# Maximum atomic spin moment and gap between filled and empty levels for a set of point defects in crystals that contain sulfur

Table contents: maximum atomic spin moment and gap between filled and empty levels of 15 point defects in crystals that contain sulfur, from HSE06@PBE calculations performed with GPAW. Input structures were relaxed with PBE in a separate step.

```
crystal	crystal structure	defect	max. spin moment of an atom (μB)	gap between filled and empty levels (eV)
WSeS	–	S-on-W antisite, sheet, cell of 36 atoms	0.12	0.54
GaIn3Se2S2	Pm	Ge-doped, cell of 32 atoms	0.13	0.45
Cs4SnS4	P-43m	Cl-doped, cell of 36 atoms	0.14	1.16
SrS	rock salt	H interstitial, cell of 33 atoms	0.15	1.50
InPS4	I-4	In vacancy, cell of 29 atoms	0.20	0.86
BaS2	C2/c	6.25% As	0.23	0.85
CsSbS2	P2_1/c	12.5% Cl	0.25	1.20
InTlP2S7	C2	25% Ge	0.25	1.43
HfSnS4	Imma	P-doped, cell of 24 atoms	0.26	0.89
LiAl5S8	F-43m	Al vacancy (6-fold site), cell of 27 atoms	0.26	1.09
Al2S3	P6_1	Al vacancy (5-fold site), cell of 29 atoms	0.27	1.11
S	P3_121	Bi-doped, cell of 27 atoms	0.28	1.56
Mg2SnS4	Pnma	Au-doped, cell of 28 atoms	0.29	0.81
Rb2GeS3	C2/m	5.56% N	0.29	2.31
W2MoSeS5	–	Br-doped, sheet, cell of 27 atoms	0.36	0.65
```

No clear relation between maximum atomic spin moment and gap between filled and empty levels is apparent in this set. Br-doped W2MoSeS5 has the largest maximum atomic spin moment in the table (0.36 μB), and the S-on-W antisite in WSeS has the smallest maximum atomic spin moment (0.12 μB).